### Volume per atom, transverse speed of sound, elastic constant C13 and bulk modulus in a set of crystals of space group P4/nmm

The table lists the volume per atom, transverse speed of sound, elastic constant C13 and bulk modulus of 12 crystals of space group P4/nmm. All values were calculated with MACE-MPA-0 in MACE.

| crystal | volume per atom (Å³) | transverse speed of sound (km/s) | C13 (GPa) | bulk modulus (GPa) |
|---|---|---|---|---|
| ZrPtGe2 | 17.65 | 2.7 | 95.13 | 137.2 |
| TiNiGe | 14.16 | 2.7 | 132.38 | 145.2 |
| LiNdSO | 16.91 | 3.0 | 44.88 | 76.6 |
| TaSiSb | 18.29 | 3.1 | 128.26 | 177.6 |
| Zn3SiO5 | 11.01 | 3.2 | 115.45 | 147.5 |
| ZrSiSe | 18.57 | 3.7 | 47.89 | 95.1 |
| WO3 | 14.46 | 3.8 | 83.91 | 173.6 |
| NbMoC | 13.15 | 3.9 | 193.47 | 280.9 |
| HfTaC2 | 11.77 | 4.1 | 152.17 | 331.5 |
| ZrSiO | 13.35 | 4.5 | 113.78 | 211.9 |
| ZrSiS | 16.81 | 4.7 | 63.84 | 144.3 |
| YScN2 | 13.27 | 5.2 | 91.85 | 177.8 |

HfTaC2 has the highest bulk modulus in the table, at 331.5 GPa. LiNdSO has the lowest, at 76.6 GPa. Where the bulk modulus is higher, the elastic constant C13 is usually higher too. YScN2 and TiNiGe go against this tendency. The bulk modulus of YScN2 is higher, at 177.8 GPa against 145.2 GPa. Yet its elastic constant C13 is lower, at 91.85 GPa against 132.38 GPa. Going down the group in ZrSiO 211.9 GPa, ZrSiS 144.3 GPa, ZrSiSe 95.1 GPa, the bulk modulus decreases step by step. In bulk modulus, TiNiGe and ZrSiS hardly differ (145.2 GPa and 144.3 GPa). In elastic constant C13 they differ clearly (132.38 GPa and 63.84 GPa).